The table below lists distance to the site's neighbours and change in volume per atom for 9 point defects in crystals that contain copper. All values are calculated, using PET-OMat-S in UPET 0.3.1.

```
crystal,crystal structure,defect,mean distance to neighbours (Å),change in volume (%)
Cu2O,Pn-3m,25% Mg,1.9612,7.48
AlInCu2O4,P-3m1,"Zn-doped, cell of 32 atoms",2.1681,2.32
BaCu2O2,I4_1/amd,"Zn-doped, cell of 30 atoms",1.8287,1.37
CoCu,NiAs type,"Pd-doped, cell of 36 atoms",2.5608,1.05
CoCuSi4,R-3m,"Ni-doped, cell of 24 atoms",2.3597,0.84
Cu2AuSn3,Cm,5.56% Pb,2.8801,0.47
LaGa3Cu,I4mm,"Co-doped, cell of 25 atoms",2.3789,-0.34
CuBi,NiAs type,"Sb-doped, cell of 32 atoms",2.7626,-0.57
LaCu5,P6/mmm,"Y-doped, cell of 36 atoms",3.1525,-1.08
```

Zn-doped BaCu2O2 has the smallest distance to the site's neighbours here, 1.8287 Å. At the other end is Y-doped LaCu5, with 3.1525 Å. There is a rough inverse trend. A larger change in volume per atom mostly comes with a smaller distance to the site's neighbours.

It doesn't hold for every pair. Cu2O with 25% Mg has a change in volume per atom of 7.48 % and Zn-doped BaCu2O2 one of 1.37 %. Still, the distance to the site's neighbours of Cu2O with 25% Mg (1.9612 Å) is larger than that of Zn-doped BaCu2O2 (1.8287 Å). Of these crystals, 3 contain oxygen. Their mean distance to the site's neighbours is 1.9860 Å, against 2.6824 Å for the rest.